# Crystals that contain rubidium: calculated Poisson's ratio, Debye temperature, longitudinal speed of sound and formation energy

The table below lists 11 crystals that contain rubidium together with their Poisson's ratio, Debye temperature, longitudinal speed of sound and formation energy, all of which were calculated with PBEsol in Quantum ESPRESSO 7.5.

\begin{tabular}{lrrrrr}
\hline
crystal & structure & Poisson's ratio & elastic Debye temperature (K) & longitudinal speed of sound (km/s) & formation energy (eV/atom) \\
\hline
RbNa2 & P-3m1 & 0.38 & 88.0 & 2.22 & 0.0482 \\
CsRb3I4 & Pm-3m & 0.30 & 104.8 & 2.18 & -1.6571 \\
Rb6TeSe2 & Immm & 0.30 & 131.2 & 2.64 & -1.0286 \\
RbAg3Br4 & Pm-3m & 0.37 & 150.2 & 2.93 & -0.6078 \\
Rb2S & antifluorite & 0.31 & 163.5 & 3.11 & -1.0446 \\
RbSr2AsI2 & P-6m2 & 0.26 & 172.6 & 3.09 & -1.4680 \\
Rb4Cl3F & Pm-3m & 0.28 & 182.1 & 3.17 & -2.1040 \\
RbNa3Br4 & Pm-3m & 0.28 & 182.5 & 3.11 & -1.6609 \\
RbKCu2O4 & Amm2 & 0.31 & 266.9 & 4.02 & -1.0569 \\
RbScSe2 & R-3m & 0.24 & 269.3 & 4.19 & -1.6084 \\
RbMnF3 & cubic perovskite & 0.31 & 357.0 & 5.00 & -2.5486 \\
\hline
\end{tabular}

Crystals with a higher Debye temperature tend to have a lower formation energy, although this is a tendency rather than a strict rule. Compare Rb2S with CsRb3I4: Rb2S has the higher Debye temperature, 163.5 K against 104.8 K, while its formation energy of -1.0446 eV/atom is higher than the -1.6571 eV/atom of CsRb3I4. Of all the crystals in the table, RbNa2 has the highest formation energy, at 0.0482 eV/atom, whereas RbMnF3 has the lowest formation energy, at -2.5486 eV/atom.